Calculated maximum gap near the Fermi level and maximum atomic spin moment of point defects in crystals that contain manganese

This table holds calculated maximum gap near the Fermi level and maximum atomic spin moment for 8 point defects in crystals that contain manganese, obtained with PBE+U in SIESTA. Structural relaxation had been done separately, with PBEsol.

```
crystal    crystal structure                                             defect  max. gap near the Fermi level (eV)  max. spin moment of an atom (μB)
SrMnSbF               P4/nmm                         Fe-doped, cell of 32 atoms                                0.33                              4.52
Mn2ZnO4             I4_1/amd                       Zn vacancy, cell of 27 atoms                                0.92                              3.90
MnCr2O4               spinel                       Cr vacancy, cell of 27 atoms                                1.32                              4.49
Cs2MnF6                Fm-3m                       Mn vacancy, cell of 35 atoms                                1.51                              2.85
MnNiF4                  Cmmm                       Mn vacancy, cell of 23 atoms                                2.42                              4.60
Ca3MnO4                 C2/m  8.33% Sc, +0.5% biaxial strain in the (010) plane                                2.43                              4.54
Li2MnSiO4              I-42m          O vacancy (site 2 of 2), cell of 31 atoms                                2.78                              4.72
RbMnF3      cubic perovskite                         Fe-doped, cell of 40 atoms                                3.64                              4.69
```

Crystals with a larger maximum atomic spin moment mostly had a larger maximum gap near the Fermi level as well. A counterexample was Fe-doped SrMnSbF compared with the Mn vacancy in Cs2MnF6. Its maximum atomic spin moment of 4.52 μB exceeded the 2.85 μB of the Mn vacancy in Cs2MnF6, but its maximum gap near the Fermi level of 0.33 eV was smaller than the 1.51 eV of the Mn vacancy in Cs2MnF6.